Crystals that contain rubidium: minimum direct gaps

For 8 crystals that contain rubidium, minimum direct gaps were calculated with G0W0@LDA using ABINIT. The results are given below. Prior to these calculations, all structures were relaxed with PBEsol. Unlike the other quantities, the mean atomic mass requires no calculation of the crystal. It is fixed by the formula.

```
crystal         structure  mean atomic mass (u)  minimum direct gap (eV)
RbZnF3   cubic perovskite                 41.57                    8.814
RbCl            CsCl type                 60.46                    7.871
RbCl            rock salt                 60.46                    7.832
Rb2S         antifluorite                 67.67                    4.031
RbBr2Cl            P4/mmm                 70.18                    3.725
RbIBr2             P4/mmm                 93.04                    2.467
Rb3Sb               Fm-3m                 94.54                    1.239
RbI             rock salt                106.18                    5.982
```

Minimum direct gap and mean atomic mass tend to move in opposite directions in this table. Compare RbI (minimum direct gap 5.982 eV, mean atomic mass 106.18 u) with RbBr2Cl (minimum direct gap 3.725 eV, mean atomic mass 70.18 u). Here the crystal with the larger minimum direct gap has the higher mean atomic mass. The largest minimum direct gap in the table belongs to RbZnF3 (8.814 eV), the smallest to Rb3Sb (1.239 eV).